Calculated values of maximum atomic spin moment and density of states near the Fermi level for 14 films with (110) faces that contain cobalt are given below. All runs used PBE in SIESTA. The crystal structures had been relaxed with PBEsol before these calculations.

\begin{tabular}{lrrrr}
\hline
crystal & crystal structure & film & max. spin moment of an atom (μB) & DOS within 0.2 eV of the Fermi level (states/eV per atom) \\
\hline
MnCoNiPt(110) & Pmm2 & 4.3 Å & 3.7 & 1.21 \\
MnCo2Si(110) & Heusler & 7.9 Å & 3.6 & 0.68 \\
MnAl2Co(110) & P4/mmm & 7.9 Å & 3.1 & 0.79 \\
Fe2CoPd(110) & P4/mmm & 7.6 Å & 3.1 & 0.84 \\
FeCo2Ge(110) & Heusler & 4.0 Å & 3.0 & 0.89 \\
FeCo(110) & CsCl type & 11.9 Å & 2.9 & 0.59 \\
FeCo2Pt(110) & Pmmm & 8.4 Å & 2.9 & 0.95 \\
Fe2Co3Ni(110) & Pmm2 & 8.1 Å & 2.9 & 1.08 \\
AlFeCo2(110) & Heusler & 6.0 Å & 2.8 & 0.82 \\
AlFe2Co(110) & P4/mmm & 7.7 Å & 2.5 & 1.00 \\
CoNiPdPt(110) & P4mm & 3.8 Å & 2.1 & 1.53 \\
CoAg(110) & P4/nmm & 5.8 Å & 1.9 & 0.66 \\
CoNiCu(110) & I4mm & 3.5 Å & 1.9 & 1.05 \\
TiCo2Sn(110) & Heusler & 6.4 Å & 0.3 & 0.67 \\
\hline
\end{tabular}

The highest density of states near the Fermi level in the table was found for CoNiPdPt(110), at 1.53 states/eV per atom. The lowest density of states near the Fermi level was that of FeCo(110), at 0.59 states/eV per atom. Comparing the density of states near the Fermi level with the maximum atomic spin moment gave no clear pattern for this set. The maximum atomic spin moment of CoAg(110) (1.9 μB) differed clearly from that of TiCo2Sn(110) (0.3 μB), even though their density of states near the Fermi level was nearly equal (0.66 states/eV per atom and 0.67 states/eV per atom).